For 12 crystals that contain indium I computed formation energy, density and mean nearest-neighbour distance at the PBEsol level in VASP. The table gives the values. I did not calculate the mean atomic mass. It is taken from the formula of each crystal.

| crystal | formation energy (eV/atom) | density (g/cm³) | mean nearest-neighbour distance (Å) | mean atomic mass (u) |
|---|---|---|---|---|
| InAu (R-3m) | −0.1406 | 12.1 | 2.828 | 156 |
| TiIn3 (Imm2) | −0.0719 | 7.7 | 2.968 | 98 |
| SrInPb2O6 (Fm-3m) | −0.8798 | 7.4 | 2.265 | 71 |
| Al2GaIn9N12 (P31m) | −0.2525 | 6.4 | 2.054 | 55 |
| MgHfIn2Se4 (P-3m1) | −0.6795 | 5.9 | 2.653 | 94 |
| GaInSb2 (P3m1) | −0.0641 | 5.6 | 2.698 | 107 |
| Ga3In2Sb3As2 (Cm) | −0.1291 | 5.6 | 2.582 | 95 |
| Y6GaInC2 (Fm-3m) | −0.5546 | 5.4 | 2.618 | 74 |
| AlGa4In2Sb7 (Imm2) | −0.0861 | 5.4 | 2.693 | 99 |
| In4BSb2P3 (Cm) | 0.0544 | 5.4 | 2.390 | 81 |
| Sc2Al2InN5 (R3m) | −1.2594 | 5.3 | 2.147 | 33 |
| CsRbLiInCl6 (R3m) | −1.7034 | 3.4 | 2.731 | 55 |

Of all the crystals, In4BSb2P3 has the highest formation energy, at 0.0544 eV/atom, and CsRbLiInCl6 has the lowest, at −1.7034 eV/atom. On the whole, a higher mean atomic mass goes with a higher formation energy in this table. An exception is InAu: its mean atomic mass (156 u) is higher than that of In4BSb2P3 (81 u), yet its formation energy (−0.1406 eV/atom) is lower than that of In4BSb2P3 (0.0544 eV/atom). Among the entries, 4 crystals contain antimony. Their mean formation energy comes to −0.0562 eV/atom, while the remaining crystals give −0.6927 eV/atom.